# Crystals that contain vanadium: density of states near the Fermi level and degree of spin polarisation near the Fermi level

For a first look at crystals that contain vanadium, the table shows the density of states near the Fermi level and degree of spin polarisation near the Fermi level of 11 of them, as calculated with LDA (VWN) in FLEUR MaX-R8.1. The crystal structures themselves come from an earlier relaxation with PBE+D3(BJ), a separate method.

<table>
<tr><th>crystal</th><th>structure</th><th>DOS within 0.2 eV of the Fermi level (states/eV per atom)</th><th>degree of spin polarisation (%)</th></tr>
<tr><td>NbVTeS3</td><td>P3m1</td><td>0.73</td><td>0</td></tr>
<tr><td>VWSe2S2</td><td>P-6m2</td><td>0.42</td><td>4</td></tr>
<tr><td>VWSe3S</td><td>P3m1</td><td>0.41</td><td>10</td></tr>
<tr><td>NbVS4</td><td>P-6m2</td><td>0.79</td><td>15</td></tr>
<tr><td>TiVSeS3</td><td>P3m1</td><td>0.60</td><td>17</td></tr>
<tr><td>VMoTe3S</td><td>P3m1</td><td>0.58</td><td>24</td></tr>
<tr><td>VSnS4</td><td>P2/m</td><td>0.52</td><td>24</td></tr>
<tr><td>VPtSe2S2</td><td>P2/m</td><td>0.49</td><td>66</td></tr>
<tr><td>TiVI6</td><td>P-31m</td><td>0.76</td><td>67</td></tr>
<tr><td>VSnSe2S2</td><td>P3m1</td><td>0.39</td><td>70</td></tr>
<tr><td>VPtSe2S2</td><td>P-3m1</td><td>0.49</td><td>73</td></tr>
</table>

The degree of spin polarisation near the Fermi level runs from 0 % for NbVTeS3 up to 73 % for VPtSe2S2 (P-3m1). The degree of spin polarisation near the Fermi level does not follow the density of states near the Fermi level in any clear way for these crystals.

A word of caution: whether all of these crystals can be made is not something these calculations can show. Some of them are only on paper.